The values below are calculated with PBEsol in VASP 6.6.1 and cover the mean nearest-neighbour distance, minimum direct gap and minimum optical phonon frequency of 6 crystals of space group P-43m that contain nitrogen.

<table>
<tr><th>crystal</th><th>mean nearest-neighbour distance (Å)</th><th>minimum direct gap (eV)</th><th>min. optical phonon at Γ (cm⁻¹)</th></tr>
<tr><td>Al4P3N</td><td>2.121</td><td>0.5</td><td>145.1</td></tr>
<tr><td>Au4BrN</td><td>2.059</td><td>1.0</td><td>21.1</td></tr>
<tr><td>LaSc3N4</td><td>2.150</td><td>2.1</td><td>151.9</td></tr>
<tr><td>Mg4TiN4</td><td>2.067</td><td>2.7</td><td>199.0</td></tr>
<tr><td>Mg4HfN4</td><td>2.104</td><td>2.7</td><td>200.9</td></tr>
<tr><td>Mg4ZrN4</td><td>2.105</td><td>2.8</td><td>213.5</td></tr>
</table>

Crystals with a larger minimum direct gap tend to have a higher minimum optical phonon frequency as well, although the trend is not strict. Au4BrN departs from this trend: its minimum direct gap is larger than that of Al4P3N (1.0 eV against 0.5 eV), yet its minimum optical phonon frequency is lower (21.1 cm⁻¹ against 145.1 cm⁻¹). Along Mg4TiN4 199.0 cm⁻¹, Mg4ZrN4 213.5 cm⁻¹, Mg4HfN4 200.9 cm⁻¹, one element descends its group, while the minimum optical phonon frequency follows no consistent direction.